# Films with (100) faces: density of states near the Fermi level and work function

The values in the following table are the density of states near the Fermi level and work function of 11 films with (100) faces. I obtained them from PBEsol calculations carried out in GPAW.

| crystal | crystal structure | film | DOS within 0.2 eV of the Fermi level (states/eV per atom) | work function (eV) |
|---|---|---|---|---|
| TiVSiGe(100) | – | 7 Å, V at the surface | 0.77 | 4.47 |
| Pt2SiGe(100) | Pmn2_1 | 9.1 Å | 0.37 | 4.97 |
| FeNi3(100) | I4/mmm | 3.5 Å | 1.21 | 4.86 |
| CoPdSiGe(100) | P2_1 | 9.4 Å | 0.49 | 4.64 |
| NbWO4(100) | P-42_1m | 4.9 Å | 0.45 | 4.61 |
| ZrWTe8(100) | P422 | 19.4 Å | 0.52 | 4.87 |
| Mg2Al10Cd3(100) | – | 7 Å, Mg at the surface | 0.43 | 3.68 |
| NbWSi2Ge2(100) | C2/m | 12.2 Å | 0.57 | 4.28 |
| Ir5S2O8(100) | – | 11 Å, S at the surface | 0.61 | 5.37 |
| Cu2AgSn(100) | Pmn2_1 | 6.7 Å | 0.38 | 4.64 |
| Hf4CN(100) | Cmmm | 11.3 Å | 0.66 | 3.63 |

Sorting the crystals by work function brings no clear order into their density of states near the Fermi level. With work functions of 4.86 eV and 4.87 eV, FeNi3(100) and ZrWTe8(100) are almost alike in this respect. Their densities of states near the Fermi level, 1.21 states/eV per atom and 0.52 states/eV per atom, are not. The largest work function in the table belongs to Ir5S2O8(100) (5.37 eV), the smallest to Hf4CN(100) (3.63 eV).